## Summary of density and mean nearest-neighbour distance for crystals of space group I4/mmm that contain silicon

Calculated values of density and mean nearest-neighbour distance are given below for 17 crystals of space group I4/mmm that contain silicon. All were obtained with PET-MAD-S 1.6 in UPET 0.3.1.

| crystal | density (g/cm³) | mean nearest-neighbour distance (Å) |
|---|---|---|
| ThPt2Si2 | 12.77 | 2.5752 |
| YOs2Si2 | 10.48 | 2.5382 |
| ThRh2Si2 | 9.71 | 2.5655 |
| Hf4Co4Si7 | 9.31 | 2.4549 |
| HfCo2Si2 | 8.96 | 2.3471 |
| HfNi2Si2 | 8.80 | 2.3700 |
| ThCu2Si2 | 8.42 | 2.5434 |
| LuCu2Si2 | 7.95 | 2.4578 |
| LaRu2Si2 | 7.34 | 2.5527 |
| Nb4SiCN2 | 7.28 | 2.2390 |
| YRu2Si2 | 7.02 | 2.5203 |
| NbSi2 | 5.67 | 2.6647 |
| Co2NiSi6 | 5.06 | 2.2896 |
| Si2Sn | 4.84 | 2.6352 |
| Si | 2.19 | 2.3447 |
| Li2SiN2 | 1.66 | 1.7859 |
| NaLi2Si | 1.58 | 2.8116 |

No clear relation between the mean nearest-neighbour distance and the density is found in this table. A mean density of 10.30 g/cm³ is obtained for the 3 crystals that contain thorium, compared with 6.30 g/cm³ for the rest.

Of the crystals listed, ThPt2Si2 has the highest density, at 12.77 g/cm³, and NaLi2Si the lowest, at 1.58 g/cm³. A similar mean nearest-neighbour distance does not imply a similar density: ThPt2Si2 and LaRu2Si2, with 2.5752 Å and 2.5527 Å, have a density of 12.77 g/cm³ and 7.34 g/cm³, respectively.